Formation energy and volume per atom of crystals of space group Pmmm

We calculate the formation energy and volume per atom of 9 crystals of space group Pmmm with PBEsol, running VASP 6.6.1, and collect the results in this table. We derive the mean atomic mass from the chemical formula, not from the calculations.

```
crystal      mean atomic mass (u)  formation energy (eV/atom)  volume per atom (Å³)
Ge3SnO8                      38.7                       -1.73                10.150
TiSn3O8                      44.3                       -1.87                10.527
Ti2TaIrO8                    49.7                       -2.49                10.824
Ge3SnS4                      58.1                       -0.30                20.227
Cd2Co3Ni3N2                  60.6                       -0.11                10.926
Mn2CoNi4Pd                   63.8                       -0.04                11.300
TaIrO4                       72.9                       -1.83                11.235
Ta3Al5                       84.7                       -0.22                16.002
Hg8Te7S                     158.1                       -0.05                26.360
```

The mean atomic mass and the volume per atom tend to rise together: a higher mean atomic mass usually comes with a larger volume per atom. TaIrO4 and Ge3SnS4 run against this tendency: TaIrO4 has the higher mean atomic mass (72.9 u against 58.1 u), yet its volume per atom is smaller (11.235 Å³ against 20.227 Å³). The mean volume per atom is 10.684 Å³ among the 4 crystals that contain oxygen and 16.963 Å³ among the others.

Calculations of this kind cannot tell whether every crystal here can be made. Some of them exist only on paper.